Palladium-doped crystals compared by substitution energy and distance to the site's neighbours

For 7 palladium-doped crystals, the table gives substitution energy and distance to the site's neighbours. Everything in it was computed with SevenNet-0 in SevenNet 0.13.0.

| crystal | crystal structure | defect | substitution energy (eV) | mean distance to neighbours (Å) |
|---|---|---|---|---|
| RuB2 | Pmmn | Pd-doped, cell of 48 atoms | 1.0 | 2.2744 |
| SrPt3P | P4/nmm | Pd-doped, cell of 30 atoms | −0.1 | 2.4303 |
| MgBe8CdCu2 | P-4m2 | Pd-doped, cell of 48 atoms | −1.2 | 2.6477 |
| Zn2NiCu | Pmmm | Pd-doped, −2.4% biaxial strain in the (010) plane, cell of 32 atoms | −0.4 | 2.6551 |
| VPt3 | I4/mmm | Pd-doped, cell of 32 atoms | 0.2 | 2.7687 |
| MgIn3Pt2 | R3m | Pd-doped, cell of 24 atoms | 0.3 | 2.7887 |
| Ag | fcc | Pd-doped, cell of 27 atoms | −0.2 | 2.9201 |

Comparing the substitution energy with the distance to the site's neighbours across the table, there is no clear pattern. The substitution energy ranges from −1.2 eV for Pd-doped MgBe8CdCu2 up to 1.0 eV for Pd-doped RuB2.

Note on the defects: they are neutral, and the reference for added or removed atoms is the pure elements.